For this sheet I ran HSE06 calculations in the unnamed plane-wave code on 7 crystals of four elements. The table gives the resulting maximum atomic spin moments. The structures used here had already been relaxed with r2SCAN. The column of mean atomic mass needs no calculation, since the formula determines it.

```
crystal    structure  mean atomic mass (u)  max. spin moment of an atom (μB)
HfTi2WO8        Cmmm                 48.84                              0.60
GaInCuO4         R3m                 44.58                              0.78
HfTi2MoO8       Cmmm                 41.51                              1.04
HfTi2RuO8         Pm                 41.94                              1.16
K2HfRuO6       Fm-3m                 45.38                              1.30
LaAl2RuO6        R32                 38.99                              3.22
LaFe2BiO6         R3                 55.56                              4.04
```

The maximum atomic spin moment and the mean atomic mass do not appear to be related in any clear way here. The mean maximum atomic spin moment is 1.02 μB among the 4 crystals that contain hafnium and 2.68 μB among the others. In this table LaFe2BiO6 has the largest maximum atomic spin moment, 4.04 μB, and HfTi2WO8 the smallest, 0.60 μB.